### Densities of states near the Fermi level across crystals that contain barium

Let's look at 9 crystals that contain barium. We use Quantum ESPRESSO with r2SCAN to calculate their densities of states near the Fermi level, and the table sums them up. We take the crystal structures as relaxed beforehand with PBEsol, and compute everything here on top of them. The formula alone fixes the mean atomic mass, so that column needs no calculation.

| crystal | structure | mean atomic mass (u) | DOS within 0.2 eV of the Fermi level (states/eV per atom) |
|---|---|---|---|
| BaB3C5 | Amm2 | 25.5 | 0.07 |
| BaSrCuO3 | Imm2 | 56.1 | 0.12 |
| Ba2TaVO6 | P4/mmm | 60.3 | 0.24 |
| Ba2CaSi6 | P-3m1 | 53.7 | 0.27 |
| Ba2SrSi6 | P-3m1 | 59.0 | 0.29 |
| Ba2CaOsO6 | Fm-3m | 60.1 | 0.43 |
| BaCo2CN | Fmmm | 56.2 | 0.51 |
| BaSi2 | P6/mmm | 64.5 | 0.58 |
| CsBa | C2/m | 135.1 | 1.40 |

If we compare any two crystals, the one with the higher density of states near the Fermi level most often has the higher mean atomic mass as well. One exception shows up with BaCo2CN and Ba2TaVO6: BaCo2CN has the higher density of states near the Fermi level (0.51 states/eV per atom against 0.24 states/eV per atom), and still its mean atomic mass is lower, 56.2 u against 60.3 u. Of all these crystals, BaB3C5 shows the lowest density of states near the Fermi level at 0.07 states/eV per atom, while CsBa reaches 1.40 states/eV per atom, the highest density of states near the Fermi level here.